Computed effective hole mass, elastic constant C44 and Young's modulus of crystals of three elements

For 17 crystals of three elements, effective hole mass, elastic constant C44 and Young's modulus were calculated with PBE+D4 in CP2K and are given in the table.

| crystal | hole mass (mₑ) | C44 (GPa) | Young's modulus (GPa) |
|---|---|---|---|
| Al4BiSb3 (P-4m2) | 0.144 | 37.0 | 73.5 |
| KBiO2 (R-3m) | 2.489 | 34.3 | 99.2 |
| ZnSiN2 (R3m) | 0.648 | 74.8 | 234.0 |
| Al2SeS (P-6m2) | 0.490 | 10.4 | 53.5 |
| InSbSe3 (R3m) | 0.356 | 13.8 | 47.5 |
| La2Se2S (P-6m2) | 0.365 | 5.3 | 27.9 |
| Al3AsP2 (I-4m2) | 0.315 | 60.2 | 116.7 |
| Al3SbAs2 (I-4m2) | 0.212 | 46.7 | 92.5 |
| Al2AsP (R3m) | 0.285 | 39.5 | 113.6 |
| Li4SeS (R-3m) | 0.625 | 30.6 | 72.2 |
| MgZnSe2 (R3m) | 0.305 | 15.1 | 51.0 |
| GaInS2 (P-6m2) | 0.295 | 13.1 | 53.9 |
| GaBP2 (R3m) | 0.263 | 78.0 | 199.5 |
| In2SeS (P-6m2) | 0.141 | 12.1 | 43.2 |
| Al2SbAs (P3m1) | 0.233 | 27.0 | 85.3 |
| ZnHgS2 (P-4m2) | 0.173 | 29.8 | 57.1 |
| Al2SbAs (P-4m2) | 0.197 | 44.8 | 88.7 |

The highest Young's modulus was found for ZnSiN2, at 234.0 GPa. The lowest Young's modulus was that of La2Se2S, at 27.9 GPa. In most pairs of crystals, the one with the higher elastic constant C44 also had the higher Young's modulus.

The comparison of InSbSe3 with Al2SeS ran the other way. With 13.8 GPa against 10.4 GPa, InSbSe3 had the higher elastic constant C44, yet its Young's modulus of 47.5 GPa was lower than the 53.5 GPa of Al2SeS. Of the crystals listed, 3 contain phosphorus. Their mean Young's modulus was 143.3 GPa, that of the others 77.1 GPa.